### Results for point defects in crystals that contain iron: outward shift of the neighbours, defect formation energy and maximum shift of a host atom

The calculations used MACE-MPA-0 as implemented in MACE. They were carried out for 8 point defects in crystals that contain iron. The table gives the resulting outward shift of the neighbours, defect formation energy and maximum shift of a host atom.

| crystal | crystal structure | defect | mean outward shift of neighbours (Å) | defect formation energy (eV) | max. shift of a host atom (Å) |
|---|---|---|---|---|---|
| Fe4CoNi3 | Cmmm | Ni vacancy (next to 2 Co, 8 Fe and 2 Ni), cell of 31 atoms | -0.021 | 2.0 | 0.035 |
| ThAl8Fe4 | I4/mmm | Fe-on-Al antisite (14-fold site), cell of 26 atoms | -0.025 | 0.9 | 0.057 |
| Fe5CoNi2Pd2 | P2/m | Ni-on-Pd antisite, cell of 30 atoms | -0.045 | 0.0 | 0.061 |
| Mg3FeB8 | Cmmm | Mg vacancy (site 2 of 2), cell of 23 atoms | -0.003 | 2.0 | 0.082 |
| FeCoB | Ima2 | Fe vacancy, +1.5% biaxial strain in the (001) plane, cell of 23 atoms | -0.032 | 2.0 | 0.084 |
| BaFe2As2 | I4/mmm | Fe vacancy, cell of 24 atoms | -0.081 | 0.5 | 0.110 |
| AlFe3 | Fm-3m | Fe vacancy (next to 4 Al and 4 Fe), cell of 31 atoms | -0.063 | 0.9 | 0.136 |
| BaAl9Fe2 | P6/mmm | Al vacancy (10-fold site), cell of 23 atoms | -0.010 | 1.8 | 0.141 |

In this table, the outward shift of the neighbours does not follow the maximum shift of a host atom in any clear way. Split the table into the 3 crystals that contain cobalt and the others. The mean maximum shift of a host atom is 0.060 Å in the first group. It is 0.105 Å in the second.

The defects are neutral. Their energies refer to atoms exchanged with the pure elements.